In this example, 10 crystals that contain chlorine are compared. Their maximum zone-centre phonon frequency without LO shift and volume per atom were calculated with r2SCAN+D3(BJ), using the unnamed plane-wave code.

```
crystal,"max. phonon at Γ, no LO shift (cm⁻¹)",volume per atom (Å³)
BiTeCl (P6_3mc),196.0,33.14
CdHgCl4 (C2/m),226.4,25.25
BiCl (C2/m),226.9,31.41
CdCl2 (CdI2 type),231.1,24.83
CdCl2 (R-3m),231.9,24.83
MgCl2 (CdI2 type),351.9,22.05
AsCl5 (P2_1/c),418.5,29.06
VClO (Pmmn),588.0,16.32
BeCl2 (Ibam),696.0,21.86
H5C9SClO (P-1),3213.3,10.98
```

Of all crystals in the table, BiTeCl has the largest volume per atom, 33.14 Å³, while H5C9SClO has the smallest volume per atom, 10.98 Å³. In general, the maximum zone-centre phonon frequency without LO shift tends to be lower where the volume per atom is larger. This is a tendency, not a strict rule. Not all crystals follow the trend, as AsCl5 and CdCl2 (CdI2 type) show. The volume per atom is larger for AsCl5 (29.06 Å³ versus 24.83 Å³), but the maximum zone-centre phonon frequency without LO shift of AsCl5, 418.5 cm⁻¹, is higher than that of CdCl2 (CdI2 type), 231.1 cm⁻¹.